This table lists mean nearest-neighbour distance, formation energy and Fermi velocity for 6 crystals that contain iron, all calculated with PBEsol in Quantum ESPRESSO.

| crystal | structure | mean nearest-neighbour distance (Å) | formation energy (eV/atom) | mean Fermi velocity (×10⁵ m/s) |
|---|---|---|---|---|
| VInFe2 | Heusler | 2.5460 | 0.0509 | 1.48 |
| FeCo2Pd | P-6m2 | 2.4910 | 0.1223 | 2.44 |
| Fe2CoNi | R-3m | 2.4781 | 0.0473 | 2.46 |
| FeNi3 | Pmmm | 2.4487 | -0.0514 | 2.73 |
| MnFeCo2 | Imm2 | 2.4224 | 0.0547 | 3.08 |
| FeCo2Ni | P3m1 | 2.4370 | 0.0163 | 3.15 |

The range of mean nearest-neighbour distance runs from 2.4224 Å for MnFeCo2 up to 2.5460 Å for VInFe2. Crystals with a larger mean nearest-neighbour distance mostly have a lower Fermi velocity. One exception is FeCo2Ni against MnFeCo2: FeCo2Ni has the larger mean nearest-neighbour distance (2.4370 Å versus 2.4224 Å), but its Fermi velocity is higher, 3.15 ×10⁵ m/s versus 3.08 ×10⁵ m/s.